For 6 crystals that contain platinum, the mean nearest-neighbour distance and bulk modulus given below were calculated with SevenNet-l3i5 using SevenNet 0.13.0.

| crystal | mean nearest-neighbour distance (Å) | bulk modulus (GPa) |
|---|---|---|
| GaPt3 (Cu3Au type) | 2.790 | 216.7 |
| Co2PtIr (I-4m2) | 2.642 | 269.9 |
| FeCo2Pt (P2/m) | 2.589 | 217.6 |
| Ni9PdPt2 (P4/mmm) | 2.577 | 197.1 |
| FeNi2Pt (Pmm2) | 2.532 | 182.3 |
| CoPtSi2 (P2_1/m) | 2.314 | 176.8 |

Of all entries, the largest mean nearest-neighbour distance belongs to GaPt3 (2.790 Å) and the smallest mean nearest-neighbour distance to CoPtSi2 (2.314 Å). On the whole, the mean nearest-neighbour distance increases with the bulk modulus, though the trend admits exceptions. One departure from the trend concerns Co2PtIr and GaPt3. The bulk modulus is 269.9 GPa for Co2PtIr and 216.7 GPa for GaPt3, while the mean nearest-neighbour distance is 2.642 Å and 2.790 Å respectively, so the mean nearest-neighbour distance of Co2PtIr is smaller.